### Densities of states near the Fermi level of crystals that contain platinum

For 13 crystals that contain platinum, the table gives the densities of states near the Fermi level, as calculated with r2SCAN in VASP. Before these calculations, the structures had been relaxed with PBE. The column of mean atomic mass is derived from the formula alone.

```json
[
  {"crystal": "Ni3PtSi4", "structure": "Pm", "DOS within 0.2 eV of the Fermi level (states/eV per atom)": 0.26, "mean atomic mass (u)": 60.44},
  {"crystal": "Ti2PtWSi4", "structure": "Pm", "DOS within 0.2 eV of the Fermi level (states/eV per atom)": 0.39, "mean atomic mass (u)": 73.37},
  {"crystal": "Ni3Pd2PtSi2", "structure": "Pm", "DOS within 0.2 eV of the Fermi level (states/eV per atom)": 0.47, "mean atomic mass (u)": 80.02},
  {"crystal": "Al3Cu3Pt2", "structure": "P-6m2", "DOS within 0.2 eV of the Fermi level (states/eV per atom)": 0.44, "mean atomic mass (u)": 82.72},
  {"crystal": "AlNiCuPt", "structure": "F-43m", "DOS within 0.2 eV of the Fermi level (states/eV per atom)": 0.48, "mean atomic mass (u)": 86.08},
  {"crystal": "AlNiPtAs", "structure": "Pmn2_1", "DOS within 0.2 eV of the Fermi level (states/eV per atom)": 0.30, "mean atomic mass (u)": 88.92},
  {"crystal": "Fe2Pt", "structure": "CdI2 type", "DOS within 0.2 eV of the Fermi level (states/eV per atom)": 0.78, "mean atomic mass (u)": 102.26},
  {"crystal": "PtIrSi2", "structure": "P2_1/m", "DOS within 0.2 eV of the Fermi level (states/eV per atom)": 0.12, "mean atomic mass (u)": 110.87},
  {"crystal": "MnNi3Pt3Ru", "structure": "P4mm", "DOS within 0.2 eV of the Fermi level (states/eV per atom)": 0.63, "mean atomic mass (u)": 114.67},
  {"crystal": "FePt", "structure": "R-3m", "DOS within 0.2 eV of the Fermi level (states/eV per atom)": 0.78, "mean atomic mass (u)": 125.46},
  {"crystal": "Fe2Pd3Pt3", "structure": "P-4m2", "DOS within 0.2 eV of the Fermi level (states/eV per atom)": 0.67, "mean atomic mass (u)": 127.02},
  {"crystal": "LuFePt", "structure": "Imma", "DOS within 0.2 eV of the Fermi level (states/eV per atom)": 0.55, "mean atomic mass (u)": 141.97},
  {"crystal": "Pd2Pt3", "structure": "I4/mmm", "DOS within 0.2 eV of the Fermi level (states/eV per atom)": 1.87, "mean atomic mass (u)": 159.62}
]
```

The highest density of states near the Fermi level belongs to Pd2Pt3, at 1.87 states/eV per atom. The lowest belongs to PtIrSi2, at 0.12 states/eV per atom. In most cases, the crystal with the higher mean atomic mass also has the higher density of states near the Fermi level. This does not hold for PtIrSi2 and Ni3Pd2PtSi2. The mean atomic mass of PtIrSi2, 110.87 u, exceeds the 80.02 u of Ni3Pd2PtSi2, but the density of states near the Fermi level of PtIrSi2 is lower: 0.12 states/eV per atom against 0.47 states/eV per atom.